### Surface energy, mean nearest-neighbour distance and density of states near the Fermi level across films that contain boron

This covers 7 films that contain boron. The surface energy, mean nearest-neighbour distance and density of states near the Fermi level in the table were all obtained from LDA calculations in VASP 6.6.1.

| crystal | crystal structure | film | surface energy (J/m²) | mean nearest-neighbour distance (Å) | DOS within 0.2 eV of the Fermi level (states/eV per atom) |
|---|---|---|---|---|---|
| NbWB2(010) | Amm2 | 4.8 Å | 4.3 | 2.025 | 0.7 |
| MgTiB4(11-20) | P6/mmm | 6.0 Å | 3.7 | 1.891 | 0.4 |
| TiB(001) | Pnma | 9.0 Å | 3.5 | 1.998 | 0.7 |
| AlRe2B2(110) | Cmmm | 5.8 Å | 3.2 | 2.027 | 0.8 |
| Fe3NiB2(110) | Fmm2 | 3.5 Å | 3.1 | 1.953 | 0.7 |
| YB4(100) | P4/mbm | 14.0 Å | 2.9 | 1.857 | 0.2 |
| LuNi2B2C(100) | I4/mmm | 5.1 Å | 2.8 | 1.799 | 0.5 |

- As a rule, a larger mean nearest-neighbour distance goes along with a higher density of states near the Fermi level in this table, though it doesn't hold for every pair.
- One exception is MgTiB4(11-20) compared with LuNi2B2C(100): the mean nearest-neighbour distance of MgTiB4(11-20) is larger (1.891 Å against 1.799 Å), but its density of states near the Fermi level is lower, at 0.4 states/eV per atom against 0.5 states/eV per atom.
- At the top end for density of states near the Fermi level is AlRe2B2(110) with 0.8 states/eV per atom. At the bottom is YB4(100) with 0.2 states/eV per atom.